Each of the 14 crystals of space group R-3m that contain fluorine in the table has its mean nearest-neighbour distance and band gap from a calculation with PBE, run in VASP 6.6.1.

```
crystal    mean nearest-neighbour distance (Å)  band gap (eV)
BaPbBr2F2                                2.901            2.8
Ag2BrF                                   2.639            0.0
RbNaF2                                   2.548            5.6
CaPbF4                                   2.427            4.7
SrCdF4                                   2.407            4.0
CuBiF4                                   2.352            0.8
CaHgI2F2                                 2.352            2.3
YAgF4                                    2.298            2.4
LiYF4                                    2.249            6.8
LiInF4                                   2.150            3.8
Mn2NF                                    2.111            0.0
NaLi4F5                                  2.082            7.5
PtPbF6                                   2.068            1.8
NaLiP2F12                                1.705            7.1
```

The mean nearest-neighbour distance hardly separates Mn2NF from NaLi4F5 (2.111 Å against 2.082 Å). Their band gaps, 0.0 eV and 7.5 eV, differ clearly. The band gap does not follow the mean nearest-neighbour distance in any clear way within this set. For the band gap, the mean is 6.7 eV over the 3 crystals that contain sodium and 2.7 eV over all others.